## Computed density and volume per atom for a set of crystals of space group R3m

Calculated values (PET-OMAD-S, UPET 0.3.1) of the density and volume per atom are tabulated for 9 crystals of space group R3m. The mean atomic mass is not a calculated result. It follows from the formula.

```json
[
  {"crystal": "Ti3C2", "mean atomic mass (u)": 34, "density (g/cm³)": 4.71, "volume per atom (Å³)": 11.821},
  {"crystal": "ScAgS2", "mean atomic mass (u)": 54, "density (g/cm³)": 4.50, "volume per atom (Å³)": 20.018},
  {"crystal": "Si5GeSn2", "mean atomic mass (u)": 56, "density (g/cm³)": 3.97, "volume per atom (Å³)": 23.574},
  {"crystal": "NbAg3TeS3", "mean atomic mass (u)": 80, "density (g/cm³)": 4.91, "volume per atom (Å³)": 27.080},
  {"crystal": "In2BiP", "mean atomic mass (u)": 117, "density (g/cm³)": 6.26, "volume per atom (Å³)": 31.162},
  {"crystal": "In5Sb3As2", "mean atomic mass (u)": 109, "density (g/cm³)": 5.65, "volume per atom (Å³)": 32.015},
  {"crystal": "Si4C", "mean atomic mass (u)": 25, "density (g/cm³)": 2.63, "volume per atom (Å³)": 15.709},
  {"crystal": "AlCu2Ir", "mean atomic mass (u)": 87, "density (g/cm³)": 11.41, "volume per atom (Å³)": 12.596},
  {"crystal": "VGe2Sb", "mean atomic mass (u)": 79, "density (g/cm³)": 6.93, "volume per atom (Å³)": 19.056}
]
```

Of all entries, the volume per atom is largest for In5Sb3As2, at 32.015 Å³, and smallest for Ti3C2, at 11.821 Å³. A higher mean atomic mass tends to go with a larger volume per atom, though not in every case. Against the tendency, the volume per atom of AlCu2Ir is smaller than that of ScAgS2 (12.596 Å³ against 20.018 Å³), although AlCu2Ir has the higher mean atomic mass (87 u against 54 u).